This table gives the Young's modulus, longitudinal speed of sound, Poisson's ratio and transverse speed of sound of 9 crystals of space group C2/m. The values come from PET-OMAD-S calculations run in UPET.

```
crystal      Young's modulus (GPa)  longitudinal speed of sound (km/s)  Poisson's ratio  transverse speed of sound (km/s)
Ca6AsP2I3                       51                               4.053             0.24                              2.38
CaAs3                           68                               4.082             0.25                              2.34
Zr5HfN6                        347                               7.094             0.26                              4.02
Sr                              16                               2.673             0.27                              1.49
SnPb3Te2Se2                     58                               3.058             0.28                              1.68
SrCa5                           21                               3.796             0.29                              2.06
GeSn2Te2Se2                     44                               3.255             0.34                              1.62
LaAg2PS4                        66                               4.263             0.34                              2.10
KHgS                            27                               2.790             0.35                              1.36
```

A higher transverse speed of sound tends to go with a lower Poisson's ratio. The rule does not hold for every pair. LaAg2PS4 and Sr form an exception. The transverse speed of sound of LaAg2PS4 is 2.10 km/s, against 1.49 km/s for Sr. The Poisson's ratio of LaAg2PS4 is 0.34, which is higher than the 0.27 of Sr. Split the table by whether the crystals contain calcium. The 3 that do have a mean Poisson's ratio of 0.26. The others average 0.31.